**Crystals of space group P-6m2 that contain nitrogen with their calculated density and lattice parameter a**

Listed are 15 crystals of space group P-6m2 that contain nitrogen and their density and lattice parameter a. The calculations used vdW-DF-cx and were carried out in SIESTA 5.4.2. Unlike the other columns, the mean atomic mass needs no calculation. The formula fixes it.

```
crystal,mean atomic mass (u),density (g/cm³),a (Å)
AlAsPN,36.72,3.64,3.8404
Ga2PN,46.11,3.87,3.6586
CaInH2N,34.18,2.84,3.5466
AlBSbN,43.39,4.36,3.5054
GaBAsN,42.37,4.27,3.3187
ZnSiN2,30.37,4.37,3.1589
WMoI2N2,93.60,9.60,3.1551
WMoN2Cl2,63.12,7.72,2.9747
TaNbN2,75.47,11.85,2.9613
GaBN2,27.14,3.76,2.9537
HfWN2,97.59,14.98,2.9517
TaMo5N6,62.06,10.12,2.8753
TaW5N6,98.68,15.88,2.8742
TaV5N6,43.31,8.06,2.7719
TaCr5N6,43.75,8.58,2.7254
```

The lattice parameter a is largest for AlAsPN, at 3.8404 Å, and smallest for TaCr5N6, at 2.7254 Å. In most pairs of crystals, the one with the higher density has the smaller lattice parameter a. ZnSiN2 and GaBN2 go against this. Although ZnSiN2 has the higher density of the two (4.37 g/cm³ and 3.76 g/cm³), its lattice parameter a of 3.1589 Å is larger than the 2.9537 Å of GaBN2. TaNbN2 and TaV5N6 also go against the tendency. TaNbN2 has the higher density (11.85 g/cm³ against 8.06 g/cm³), yet its lattice parameter a is larger than that of TaV5N6: 2.9613 Å against 2.7719 Å. Such calculations leave open whether every one of these crystals can be made. Some of them exist only on paper.